Crystals that contain oxygen: calculated band gaps

For 10 crystals that contain oxygen, the table gives the band gaps as we calculate them with LDA, using FLEUR MaX-R8.1. A relaxation with PBEsol provides the crystal structures for these calculations. We add the mean atomic mass from the formula. It is not a result of the calculations.

| crystal | band gap (eV) | mean atomic mass (u) |
|---|---|---|
| NaNbSO2 (P4/mmm) | 0.8 | 36.0 |
| TiO (rock salt) | 0.0 | 31.9 |
| HfTiCO (P4/mmm) | 0.0 | 63.6 |
| BaCa3O (Pm-3m) | 0.0 | 54.7 |
| GaCuSn2O6 (Pmm2) | 0.0 | 46.7 |
| HfO2 (P4_2/mnm) | 3.8 | 70.2 |
| K2NbSbO6 (P4/mmm) | 0.6 | 38.9 |
| MgZnO2 (I4_1/amd) | 1.9 | 30.4 |
| HfTiO4 (P4/nbm) | 2.9 | 48.4 |
| VRuO4 (Cmmm) | 0.0 | 36.0 |

Sorting by mean atomic mass leaves the band gap without a clear pattern. Among the crystals that contain hafnium, 3 in all, the mean band gap is 2.2 eV. For the rest it is 0.5 eV.